## Crystals of space group R-3 that contain oxygen: elastic constant C11 and transverse speed of sound

The table below lists the elastic constant C11 and transverse speed of sound of 10 crystals of space group R-3 that contain oxygen, all calculated with rigid-ion Morse in LAMMPS.

```json
[
  {"crystal": "Ba2Zr2Ti3O12", "C11 (GPa)": 238.2, "transverse speed of sound (km/s)": 3.3},
  {"crystal": "CaSnO3", "C11 (GPa)": 247.4, "transverse speed of sound (km/s)": 3.5},
  {"crystal": "Ba2Zr2Ge3O12", "C11 (GPa)": 260.3, "transverse speed of sound (km/s)": 3.0},
  {"crystal": "ZrCoO3", "C11 (GPa)": 274.3, "transverse speed of sound (km/s)": 3.2},
  {"crystal": "ZrZnO3", "C11 (GPa)": 283.7, "transverse speed of sound (km/s)": 2.9},
  {"crystal": "MgSnO3", "C11 (GPa)": 286.4, "transverse speed of sound (km/s)": 3.5},
  {"crystal": "MgSiO3", "C11 (GPa)": 361.6, "transverse speed of sound (km/s)": 4.6},
  {"crystal": "MgGeO3", "C11 (GPa)": 379.0, "transverse speed of sound (km/s)": 4.3},
  {"crystal": "ZnGeO3", "C11 (GPa)": 388.3, "transverse speed of sound (km/s)": 3.7},
  {"crystal": "Al2O3", "C11 (GPa)": 477.7, "transverse speed of sound (km/s)": 5.5}
]
```

Crystals with a higher elastic constant C11 tend to have a higher transverse speed of sound as well, although the trend is not without exceptions. An exception is found in ZrZnO3 and Ba2Zr2Ti3O12, where the crystal with the higher elastic constant C11, ZrZnO3 (283.7 GPa against 238.2 GPa), has the lower transverse speed of sound, 2.9 km/s against 3.3 km/s. Only one element differs between the members of the series MgSiO3 4.6 km/s, MgGeO3 4.3 km/s, MgSnO3 3.5 km/s, moving down a group, and the transverse speed of sound decreases throughout. The highest transverse speed of sound in the table belongs to Al2O3 (5.5 km/s), the lowest to ZrZnO3 (2.9 km/s).